Calculated volume per atom, Fermi velocity and density of states near the Fermi level for crystals of space group P4/mmm

Below are calculated values of the volume per atom, Fermi velocity and density of states near the Fermi level for 11 crystals of space group P4/mmm, obtained with LDA in VASP.

```
crystal  volume per atom (Å³)  mean Fermi velocity (×10⁵ m/s)  DOS within 0.2 eV of the Fermi level (states/eV per atom)
TiTaCu2                13.827                             2.1                                                       1.14
TiAgIr2                14.389                             3.2                                                       0.76
TiCo2Ir                11.814                             3.2                                                       1.06
TiAl2Ni                13.345                             3.8                                                       0.50
TiAlRu2                13.392                             4.0                                                       0.61
LaSc                   27.426                             4.1                                                       1.03
TiW3                   15.279                             6.3                                                       0.65
Pt2SiGe                15.012                             6.7                                                       0.48
InCuTe2                23.921                             7.4                                                       0.47
HfZn2Ge                15.354                             7.6                                                       0.34
RhW                    14.183                             7.8                                                       0.46
```

Across the table, the density of states near the Fermi level ranges from 0.34 states/eV per atom for HfZn2Ge to 1.14 states/eV per atom for TiTaCu2. As a rule, though not in every case, the crystals with a higher Fermi velocity are those with a lower density of states near the Fermi level. LaSc and TiAl2Ni go against this tendency: with a Fermi velocity of 4.1 ×10⁵ m/s, LaSc exceeds TiAl2Ni (3.8 ×10⁵ m/s) in this respect, yet its density of states near the Fermi level, 1.03 states/eV per atom, is higher than that of TiAl2Ni, 0.50 states/eV per atom.